# A table of density, mean nearest-neighbour distance and band gap for crystals that contain scandium

Using VASP with rSCAN, the density, mean nearest-neighbour distance and band gap were calculated for 10 crystals that contain scandium. The table below shows what came out.

```
crystal      structure  density (g/cm³)  mean nearest-neighbour distance (Å)  band gap (eV)
LaScTa2O8           P2            7.286                                 1.98          4.441
ScAlIn2N4           Pm            5.360                                 2.01          1.614
ScN        zinc blende            3.384                                 2.11          2.801
BaSc2ZrO6       P4/mmm            5.330                                 2.14          1.607
Sc2AlN3          P-3m1            4.257                                 2.16          0.744
ScGaN2            R-3m            5.699                                 2.17          1.839
ScAlInN3          P3m1            5.887                                 2.17          2.092
ScNi         CsCl type            5.525                                 2.73          0.000
Sc3AuRh2         P-3m1            8.463                                 2.78          0.000
MgScZn2        Heusler            4.770                                 2.83          0.000
```

There is a tendency in the table: where the band gap is larger, the mean nearest-neighbour distance is usually smaller. It is a tendency, not a strict law, so some crystals may not follow it. We can see an exception when we compare ScAlInN3 with BaSc2ZrO6. ScAlInN3 has the larger band gap (2.092 eV against 1.607 eV), and yet its mean nearest-neighbour distance of 2.17 Å is larger than the 2.14 Å of BaSc2ZrO6.